**Films with (0001) faces that contain molybdenum and their surface energy and density of states near the Fermi level**

PBEsol calculations performed in VASP provide the surface energy and density of states near the Fermi level of the 9 films with (0001) faces that contain molybdenum collected here.

```
crystal         crystal structure    film  surface energy (J/m²)  DOS within 0.2 eV of the Fermi level (states/eV per atom)
Co3Mo(0001)              P6_3/mmc   4.0 Å                    2.9                                                       1.28
Ru3Mo(0001)              P6_3/mmc   4.3 Å                    2.7                                                       1.13
Fe3Mo(0001)              P6_3/mmc   6.1 Å                    3.0                                                       1.37
Nb2WMo2(0001)                R-3m   9.2 Å                    3.5                                                       0.90
TaMo4(0001)                  R-3m  18.2 Å                    3.3                                                       0.68
WMo3(0001)                   R-3m   5.4 Å                    3.5                                                       1.19
Mo2As2O(0001)                R-3m   6.3 Å                    0.9                                                       1.01
Ta2Co9Mo(0001)               R-3m   6.1 Å                    3.1                                                       1.56
AlMoSi(0001)               P3_212   8.8 Å                    2.3                                                       0.66
```

Within this set, the density of states near the Fermi level gives no useful indication of the surface energy.